The table below has 16 crystals that contain selenium in it. The columns are formation energy and volume per atom. None of it is measured. It all comes from PET-MAD-S 1.6 runs in UPET 0.3.1.

```
crystal      structure  formation energy (eV/atom)  volume per atom (Å³)
Hf2SeSCl4       P4/mmm                     -1.6732                  31.3
Mg6Se5S             Cm                     -1.5061                  25.7
Mg2PbSeS2         P3m1                     -1.1690                  27.7
Na3VSe4          I-43m                     -1.1009                  24.6
Zn4SeS3           Pmm2                     -0.9802                  20.3
Zn2SeS            P3m1                     -0.9341                  21.1
RbLiNb2Se6         R32                     -0.8589                  24.9
Be4PbSe4S         Imm2                     -0.7816                  19.9
LiPSe2              Cm                     -0.5524                  20.6
TaNbGeSe            P1                     -0.5020                  17.5
CdAg2SiSe4         I-4                     -0.4498                  25.7
ZnBe3Se2S2      I4/mmm                     -0.4464                  14.9
GaIn3Te2Se2       F222                     -0.4063                  29.9
GeSeS               Pc                     -0.3637                  26.2
Hg2PbTeSe2        Immm                     -0.2550                  27.7
Ge7Se5S2          C2/m                     -0.1439                  21.9
```

Sort by the volume per atom and look at the formation energy. It jumps around. No clear relation. Here's a pair worth a look. Volume per atom: 25.7 Å³ for Mg6Se5S, 26.2 Å³ for GeSeS. Close. Formation energy: -1.5061 eV/atom and -0.3637 eV/atom. Not close. For the formation energy, the two ends are Ge7Se5S2 at -0.1439 eV/atom and Hf2SeSCl4 at -1.6732 eV/atom.